Crystals that contain gallium: elastic constant C12, Debye temperature and Young's modulus

The table below lists the elastic constant C12, Debye temperature and Young's modulus of 17 crystals that contain gallium, all calculated with SevenNet-l3i5 in SevenNet.

```
crystal	C12 (GPa)	elastic Debye temperature (K)	Young's modulus (GPa)
GaInBi2 (P-4m2)	27	121.1	27.02
ZnGaInTe4 (I-4)	24	172.4	38.53
AlGaIn2Sb4 (P-4m2)	21	176.8	38.97
NbMnGaCo (F-43m)	131	204.5	50.61
GaInSbP (R3m)	26	243.4	62.95
AlGaIn2S6 (R3)	73	297.6	67.54
GaCuS2 (P3m1)	58	305.5	68.21
Al2GaInS6 (R3)	77	352.2	79.88
GaInCu2O5 (P6_3/mmc)	131	324.5	82.01
Ga2InP3 (P6_3mc)	38	334.3	87.59
Mg2GaNi3 (R-3m)	79	378.0	115.52
GaNi5As (P4/mmm)	125	348.9	132.96
ScGaInN3 (P3m1)	159	411.0	136.81
ScTiGa2O6 (R3)	162	522.4	161.70
GaWN2 (P6_3/mmc)	378	356.7	169.36
LuAl2GaO6 (R3)	153	561.9	224.01
Al2GaInO6 (P-3m1)	165	613.7	224.55
```

Young's modulus and elastic constant C12 broadly move in the same direction in this set: a higher Young's modulus tends to come with a higher elastic constant C12. Ga2InP3 and NbMnGaCo go against the trend. The Young's modulus is higher for Ga2InP3 (87.59 GPa versus 50.61 GPa), but the elastic constant C12 of Ga2InP3 (38 GPa) is lower than that of NbMnGaCo (131 GPa). Among the 10 crystals that contain indium, the mean elastic constant C12 is 74 GPa. The remaining crystals give 155 GPa. If you sort by elastic constant C12, GaWN2 comes out on top with 378 GPa and AlGaIn2Sb4 at the bottom with 21 GPa.